This table records the maximum atomic spin moments calculated for 7 crystals of four elements. CP2K 2026.2 was used with PBE throughout. The calculations used structures previously relaxed with rVV10. No calculation was needed for the mean atomic mass, which followed from the formula.

| crystal | structure | max. spin moment of an atom (μB) | mean atomic mass (u) |
|---|---|---|---|
| TaFePb2O6 | Pmm2 | 3.920 | 74.7 |
| VMoTe3S | P3m1 | 1.280 | 93.6 |
| VMoSe3S | P3m1 | 1.251 | 69.3 |
| Re2TeSeS2 | P3m1 | 0.439 | 107.2 |
| TiReMo2Te8 | Pmm2 | 0.187 | 120.6 |
| HfVPd3Se10 | Cm | 0.000 | 89.2 |
| HfCuGe2O5 | P3m1 | 0.000 | 51.9 |

The maximum atomic spin moments did not follow the mean atomic masses in any clear way.

Calculations of this kind did not show whether all of these crystals can be made, and some of them exist only on paper.